Each row of the table is one of 10 crystals of space group C2 that contain oxygen, and the columns give its mean nearest-neighbour distance and band gap. The numbers were calculated in the unnamed plane-wave code with r2SCAN+D3(BJ)-ATM.

<table>
<tr><th>crystal</th><th>mean nearest-neighbour distance (Å)</th><th>band gap (eV)</th></tr>
<tr><td>Si4GeSnO12</td><td>1.6406</td><td>4.5</td></tr>
<tr><td>Si2GeO6</td><td>1.6289</td><td>5.6</td></tr>
<tr><td>Bi4S3O3</td><td>2.3094</td><td>1.3</td></tr>
<tr><td>Y2TaNbO8</td><td>1.9547</td><td>4.2</td></tr>
<tr><td>As4S3O3</td><td>1.9434</td><td>2.4</td></tr>
<tr><td>NbBr2O</td><td>2.2218</td><td>1.1</td></tr>
<tr><td>Bi4Se3O3</td><td>2.3327</td><td>1.0</td></tr>
<tr><td>P4S3O3</td><td>1.7938</td><td>2.3</td></tr>
<tr><td>MgHfSi2O7</td><td>1.7002</td><td>5.5</td></tr>
<tr><td>Na3LiNb4O12</td><td>1.9688</td><td>4.2</td></tr>
</table>

The mean nearest-neighbour distance and the band gap mostly move in opposite directions: a larger mean nearest-neighbour distance usually comes with a smaller band gap. Compare Na3LiNb4O12 with P4S3O3. Although Na3LiNb4O12 has the larger mean nearest-neighbour distance (1.9688 Å, against 1.7938 Å), its band gap of 4.2 eV is larger than the 2.3 eV of P4S3O3. Bi4Se3O3 has the largest mean nearest-neighbour distance in the table, at 2.3327 Å. The smallest mean nearest-neighbour distance belongs to Si2GeO6, at 1.6289 Å.